### Point defects in crystals that contain antimony, calculated substitution energy and maximum gap near the Fermi level

For 10 point defects in crystals that contain antimony we have calculated the substitution energy and maximum gap near the Fermi level with PBEsol, and the runs were done in GPAW. The results are tabulated below.

| crystal | crystal structure | defect | substitution energy (eV) | max. gap near the Fermi level (eV) |
|---|---|---|---|---|
| Na9Sb2P | Immm | S-doped, cell of 24 atoms | −0.4 | 0.211 |
| GaAlSb2 | P-4m2 | Se-doped, cell of 32 atoms | −0.4 | 0.280 |
| Bi2Sb2Te5Se | – | Sn-doped, sheet, cell of 20 atoms | 0.0 | 0.462 |
| Ba2ZnSb2 | Ibam | Cd-doped, cell of 30 atoms | 0.1 | 0.211 |
| Al2SbAs | P-4m2 | S-doped, cell of 32 atoms | 0.2 | 0.500 |
| K3Au3Sb2 | R-3m | Na-doped, cell of 32 atoms | 0.3 | 0.832 |
| AlB2Sb2As | P3m1 | Bi-doped, cell of 24 atoms | 0.8 | 0.495 |
| AlGa3SbAs3 | Pmm2 | Si-doped, cell of 32 atoms | 1.4 | 0.230 |
| Al4GaSb2As3 | Imm2 | Si-doped, cell of 30 atoms | 1.5 | 0.537 |
| Na3SbO3 | I-43m | N-doped, cell of 28 atoms | 5.0 | 2.100 |

On the whole, crystals with a higher substitution energy also have a larger maximum gap near the Fermi level. The tendency is not without exceptions. Si-doped AlGa3SbAs3 goes against this: its substitution energy is higher than that of S-doped Al2SbAs (1.4 eV against 0.2 eV), yet its maximum gap near the Fermi level is smaller (0.230 eV against 0.500 eV).

The energies listed are for neutral defects, referenced to the pure elements for the atoms added or removed.